Below are the minimum direct gaps of 8 crystals that contain magnesium. They were calculated, not measured. The method was HSE06@PBE, and the program was GPAW. Each crystal structure was first relaxed with r2SCAN. The present values were calculated afterwards. Mean atomic masses come from the formulas alone. No calculation was needed for them.

| crystal | mean atomic mass (u) | minimum direct gap (eV) |
|---|---|---|
| Mg3Hg3SeS5 (P3m1) | 76.2 | 0.96 |
| MgCdHg2Te4 (Pmm2) | 131.0 | 0.98 |
| Mg3ZnSi2Ge2O12 (P1) | 26.6 | 5.26 |
| MgCdC2S6 (R-3) | 35.3 | 2.24 |
| MgInBr3 (Pnma) | 75.8 | 2.97 |
| Mg2PCl (P-6m2) | 28.8 | 2.04 |
| MgZn3Cl8 (Immm) | 42.0 | 4.40 |
| Mg2SiGeO6 (Cc) | 24.5 | 5.70 |

Crystals with a higher mean atomic mass mostly have a smaller minimum direct gap. Compare MgInBr3 with Mg2PCl. MgInBr3 has the higher mean atomic mass of the two, 75.8 u against 28.8 u. Its minimum direct gap is still larger, 2.97 eV against 2.04 eV. This pair is an exception. The minimum direct gap ranges from 0.96 eV for Mg3Hg3SeS5 to 5.70 eV for Mg2SiGeO6.